## Crystals of space group P3m1 that contain nitrogen compared by formation energy and minimum optical phonon frequency

The table below lists the formation energy and minimum optical phonon frequency of 9 crystals of space group P3m1 that contain nitrogen. I calculated all values with PET-OMAD-S in UPET 0.3.1.

```
crystal     formation energy (eV/atom)  min. optical phonon at Γ (cm⁻¹)
TaV2WCN3                       -0.8320                               93
Al3GaPN3                       -0.8394                              110
TaVN                           -0.9843                              136
GaInSb2N4                       0.3025                               25
Al2Ga4PN5                      -0.7322                               63
WMo7N8                         -0.6056                             -100
Al3In3PN5                      -0.5356                               33
Al3Ga3Sb5N                      0.0130                             -100
ZrNbCN                         -1.1953                              177
```

As a rule of thumb, the formation energy and the minimum optical phonon frequency pull in opposite directions here: where the formation energy is higher, the minimum optical phonon frequency tends to be lower. The tendency does not hold for GaInSb2N4 compared with WMo7N8. Although the formation energy of GaInSb2N4 is higher (0.3025 eV/atom against -0.6056 eV/atom), its minimum optical phonon frequency, 25 cm⁻¹, is higher than the -100 cm⁻¹ of WMo7N8. The 4 crystals that contain gallium average -0.3140 eV/atom in formation energy. The remaining ones average -0.8306 eV/atom. Of all the crystals in the table, GaInSb2N4 has the highest formation energy, 0.3025 eV/atom. The lowest formation energy, -1.1953 eV/atom, belongs to ZrNbCN.

In the phonon table, a negative frequency marks an imaginary one, and it tells me that the structure is not stable in this form.